### Results for films that contain copper: surface energy and work function

Below: surface energy and work function for 11 films that contain copper, as calculated with PBEsol in VASP.

\begin{tabular}{lrrrr}
\hline
crystal & crystal structure & film & surface energy (J/m²) & work function (eV) \\
\hline
In2Cu(010) & C2/m & 3.5 Å & 0.73 & 3.983 \\
GaCu2Bi(11-20) & P-6m2 & 4.1 Å & 0.64 & 4.221 \\
CuAu5Sn6(10-10) & P-3m1 & 7.5 Å & 0.77 & 4.287 \\
CuPdSn2(010) & Pnnm & 14.1 Å & 1.09 & 4.325 \\
CuSn(10-10) & NiAs type & 10.7 Å & 0.97 & 4.387 \\
AlCu3(010) & P2\_1/m & 8.1 Å & 1.71 & 4.448 \\
NiCu5(010) & C2/m & 7.5 Å & 1.96 & 4.480 \\
AlNiCuAg(110) & P4mm & 8.2 Å & 1.50 & 4.589 \\
Cu2AuSn(100) & Ama2 & 4.3 Å & 1.01 & 4.596 \\
NiCu(11-20) & R-3m & 5.0 Å & 2.41 & 4.644 \\
CuPd(110) & CsCl type & 6.3 Å & 1.76 & 5.167 \\
\hline
\end{tabular}

- In most cases, a crystal with a higher surface energy also showed a larger work function.
- AlCu3(010) and Cu2AuSn(100) were one exception. Although AlCu3(010) had the higher surface energy (1.71 J/m², against 1.01 J/m² for Cu2AuSn(100)), its work function of 4.448 eV was smaller than the 4.596 eV of Cu2AuSn(100).
- Of the crystals in the table, CuPd(110) had the largest work function (5.167 eV) and In2Cu(010) the smallest work function (3.983 eV).